Crystals of four elements, computed cohesive energies

For 9 crystals of four elements, the cohesive energies were calculated in VASP 6.6.1 with PBEsol. The results are tabulated here. The structures used here were first relaxed with r2SCAN. The mean atomic mass is not a calculated result. It follows from the formula.

| crystal | structure | mean atomic mass (u) | cohesive energy (eV/atom) |
|---|---|---|---|
| BaBiAsO6 | P312 | 57.5 | 4.8 |
| Ca2SiGeO6 | Fm-3m | 27.7 | 6.0 |
| AuCSN | R3m | 63.8 | 4.7 |
| Sr2SiGeO6 | Fm-3m | 37.2 | 5.9 |
| K2BiSbO4 | C2 | 59.1 | 4.1 |
| AgGeBO4 | I-4 | 36.5 | 5.5 |
| AgSiBO4 | I-4 | 30.1 | 6.1 |
| BeAl2SiAs4 | I-42m | 48.8 | 4.1 |
| Al2In2As3P | Amm2 | 67.4 | 3.7 |

Where the mean atomic mass is higher, the cohesive energy is usually lower. One case against the trend: for AuCSN the mean atomic mass is 63.8 u and the cohesive energy is 4.7 eV/atom, for BeAl2SiAs4 the mean atomic mass is 48.8 u and the cohesive energy is 4.1 eV/atom. The higher mean atomic mass here comes with the higher cohesive energy. For AgSiBO4 the cohesive energy is 6.1 eV/atom, the highest cohesive energy listed. For Al2In2As3P it is 3.7 eV/atom, the lowest cohesive energy listed. Of the listed crystals, 6 contain oxygen. Their mean cohesive energy is 5.4 eV/atom, against 4.2 eV/atom for the remainder.